The following data cover 15 crystals with the fluorite structure. For each, the table gives the Young's modulus, lattice parameter a and elastic constant C44, calculated with MACE-MPA-0 in MACE.

```
crystal  Young's modulus (GPa)  a (Å)  C44 (GPa)
VH2                      199.6  4.212      73.00
NbH2                     159.1  4.553      60.60
MgF2                     106.3  4.969      14.02
HfO2                     290.0  5.073      59.91
ZrO2                     219.9  5.158      38.58
CoSi2                    194.4  5.379     117.61
CdF2                      64.0  5.493      13.88
NiCu2                     19.2  5.528       6.49
CoCu2                     12.1  5.598       3.66
HgF2                      35.8  5.671       5.50
NiPt2                     58.1  5.772      22.48
PbF2                      65.1  6.011      21.97
AuSn2                     38.0  6.803      10.03
SrCl2                     36.1  7.029       8.46
SrI2                      12.9  8.050       0.35
```

The Young's modulus and the elastic constant C44 tend to go together here. Where the Young's modulus is higher, the elastic constant C44 is mostly higher as well. HfO2 and CoSi2 show an exception. The Young's modulus is higher for HfO2 (290.0 GPa, against 194.4 GPa for CoSi2), yet the elastic constant C44 of HfO2 is lower: 59.91 GPa against 117.61 GPa. Of the crystals listed, CoSi2 has the highest elastic constant C44, at 117.61 GPa, and SrI2 has the lowest elastic constant C44, at 0.35 GPa.